# Crystals that contain oxygen and their band gaps

For 10 crystals that contain oxygen we compute the band gaps with PBEsol, using CP2K 2026.2, and collect the results in the table below. The geometries rest on rev-vdW-DF2, with which we relax each crystal before the calculations reported here. Unlike the other columns, the mean atomic mass requires no calculation, since the formula determines it.

| crystal | band gap (eV) | mean atomic mass (u) |
|---|---|---|
| ZnGeSn2O4 (Cm) | 1.052 | 54.9 |
| Zn3GeO4 (Cm) | 0.000 | 41.6 |
| CuGeSn2O4 (Cm) | 0.000 | 54.7 |
| Sr2Pb2SO3 (Fmm2) | 0.490 | 83.7 |
| MoCl2O2 (Pmc2_1) | 1.937 | 39.8 |
| Cr2SBr2O (Pmm2) | 0.146 | 52.0 |
| Ge5O6 (P2_1/c) | 2.015 | 41.7 |
| GeSn3O4 (P4mm) | 0.339 | 61.6 |
| Pt3GeO4 (Cm) | 0.148 | 90.2 |
| Cr2TeBr2O (Pmm2) | 0.000 | 67.9 |

The mean atomic mass does not follow the band gap in any evident way here. Whether every crystal considered here can be made lies beyond what such calculations show. A few exist only on paper.